The table below lists the calculated transverse speed of sound, volume per atom and Young's modulus of 10 crystals that contain gallium. All values were obtained with PET-MAD-S 1.6 in UPET.

| crystal | structure | transverse speed of sound (km/s) | volume per atom (Å³) | Young's modulus (GPa) |
|---|---|---|---|---|
| Ga3In2As2N3 | C2 | 3.00 | 16.97 | 142 |
| Al7GaP8 | Pm | 4.34 | 20.56 | 121 |
| Sc5GaN6 | C2/m | 5.62 | 11.00 | 363 |
| Mg2GaAgSe2S2 | Pmn2_1 | 2.18 | 23.86 | 50 |
| Al2Ga3In3Sb8 | Cm | 2.13 | 31.30 | 61 |
| Ga3In3Sb5P | Pm | 2.16 | 30.29 | 65 |
| GaAlN2 | R-3m | 5.43 | 8.78 | 424 |
| AlGa4InAs6 | C222 | 2.71 | 23.71 | 93 |
| Ga3SbAsP | Cm | 2.77 | 23.72 | 97 |
| Al2GaInSbAs3 | P1 | 2.62 | 25.66 | 83 |

Among these crystals, GaAlN2 has the highest Young's modulus, at 424 GPa, and Mg2GaAgSe2S2 the lowest, at 50 GPa. A higher transverse speed of sound usually goes along with a higher Young's modulus, although the pattern is not strict. The trend fails for Al7GaP8 against Ga3In2As2N3: Al7GaP8 leads in transverse speed of sound (4.34 km/s against 3.00 km/s), but its Young's modulus is lower (121 GPa against 142 GPa).